Below are the defect formation energy, maximum shift of a host atom and maximum gap near the Fermi level of 11 gallium vacancies. All values were calculated with r2SCAN using the unnamed plane-wave code.

```
crystal	crystal structure	defect	defect formation energy (eV)	max. shift of a host atom (Å)	max. gap near the Fermi level (eV)
GaInSe2	–	Ga vacancy, sheet, cell of 47 atoms	2.585	1.0	1.3
AlGa3P2N2	Cm	Ga vacancy (next to 2 N), cell of 31 atoms	3.643	0.6	0.6
CaGa2O4	spinel	Ga vacancy, cell of 27 atoms	9.302	0.3	2.8
GaInAs2	Amm2	Ga vacancy (site 2 of 2), cell of 31 atoms	3.698	0.3	0.4
Ga3As2P	I-4m2	Ga vacancy (next to 2 As and 2 P), cell of 29 atoms	4.232	0.3	1.3
Al2GaInN4	Pmm2	Ga vacancy, cell of 31 atoms	7.261	0.2	0.9
MgGa2O4	Imma	Ga vacancy (4-fold site), cell of 27 atoms	10.305	0.2	2.1
K2Ga3	I4/mmm	Ga vacancy (4-fold site), cell of 29 atoms	1.068	0.2	0.3
GaCuO2	R-3m	Ga vacancy, cell of 27 atoms	6.284	0.2	1.5
GaAlN2	Cm	Ga vacancy (site 1 of 3), cell of 35 atoms	7.509	0.2	2.1
GaN	zinc blende	Ga vacancy, cell of 31 atoms	6.098	0.2	1.2
```

Where the maximum gap near the Fermi level is larger, the defect formation energy is usually higher too. Compare the Ga vacancy in GaInSe2 with the Ga vacancy in Al2GaInN4. The maximum gap near the Fermi level is larger for the Ga vacancy in GaInSe2 (1.3 eV against 0.9 eV), but the defect formation energy of the Ga vacancy in GaInSe2 is lower (2.585 eV against 7.261 eV). For the 3 crystals that contain oxygen, the maximum gap near the Fermi level comes to 2.1 eV on average, against 1.0 eV for the remaining ones. The maximum gap near the Fermi level ranges from 0.3 eV for the Ga vacancy in K2Ga3 up to 2.8 eV for the Ga vacancy in CaGa2O4. For these defects, which are neutral, the energies assume atoms are exchanged with the pure elements.